Crystals of space group Cm: minimum optical phonon frequency and shear modulus

Consider 8 crystals of space group Cm. For each of them, minimum optical phonon frequency and shear modulus were calculated with PET-OMat-S, using UPET 0.3.1, and the results are collected in the table.

| crystal | min. optical phonon at Γ (cm⁻¹) | shear modulus (GPa) |
|---|---|---|
| HfGeSn2N4 | 68.8 | 44.16 |
| Ga5Sb4As | 49.7 | 29.67 |
| TaVH | 172.2 | 42.23 |
| AlGa4InSb6 | 36.7 | 25.59 |
| Al3In3P2N4 | 47.9 | 41.64 |
| Zr3HfTi2N6 | 112.2 | 134.78 |
| AlB3As2P2 | 86.4 | 81.16 |
| Si7GeSn4 | 34.9 | 34.28 |

Reading down the column, TaVH has the highest minimum optical phonon frequency, 172.2 cm⁻¹, and Si7GeSn4 the lowest, 34.9 cm⁻¹. Next, set minimum optical phonon frequency against shear modulus. On the whole, the crystals with a higher minimum optical phonon frequency are those with a higher shear modulus. Against the tendency, TaVH combines a higher minimum optical phonon frequency than AlB3As2P2 (172.2 cm⁻¹ against 86.4 cm⁻¹) with a shear modulus that is lower (42.23 GPa against 81.16 GPa).